The table lists formation energy and effective electron mass for 7 crystals of space group P-6m2. All values were calculated with optB88-vdW in SIESTA 5.4.2.

| crystal | formation energy (eV/atom) | electron mass (mₑ) |
|---|---|---|
| La2CdP2Te | -1.0140 | 0.61 |
| GaInS2 | -0.7778 | 0.14 |
| La2MgP2Te | -1.1036 | 0.78 |
| La2ZnP2Te | -1.0208 | 0.58 |
| MoTeSe | -0.4265 | 0.74 |
| WMoO4 | -2.1817 | 0.67 |
| WMo3S8 | -1.2012 | 0.69 |

Effective electron mass does not follow formation energy in any clear way here. The effective electron mass is largest for La2MgP2Te and smallest for GaInS2, at 0.78 mₑ and 0.14 mₑ respectively.